Crystals of space group C222 that contain lead: formation energy and mean nearest-neighbour distance

UPET was used to calculate the formation energy and mean nearest-neighbour distance of 8 crystals of space group C222 that contain lead with PET-MAD-S 1.6, and the results were entered in the table. Unlike the other columns, the mean atomic mass was derived from the formula rather than calculated.

```
crystal    formation energy (eV/atom)  mean atomic mass (u)  mean nearest-neighbour distance (Å)
YTaPb2F12                      −3.431                    57                                2.113
AuPdPb8                        −0.111                   196                                2.915
In5Pb3                          0.020                   149                                3.208
Ga5Pb3                          0.131                   121                                2.795
Si2Ge3Pb                        0.145                    80                                2.473
Ge5Pb3                          0.303                   123                                2.754
Si5Pb3                          0.419                    95                                2.634
SiGePb2                         0.471                   129                                2.905
```

In5Pb3 showed the largest mean nearest-neighbour distance in the table (3.208 Å), while the smallest mean nearest-neighbour distance, 2.113 Å, was found for YTaPb2F12. The crystals with the larger mean nearest-neighbour distance generally also had the higher mean atomic mass. Compared with AuPdPb8, In5Pb3 had a larger mean nearest-neighbour distance, 3.208 Å against 2.915 Å, but a lower mean atomic mass, 149 u against 196 u, contrary to the tendency. With a mean nearest-neighbour distance of 2.915 Å, AuPdPb8 was close to SiGePb2 (2.905 Å), but its mean atomic mass of 196 u differed clearly from the 129 u of SiGePb2.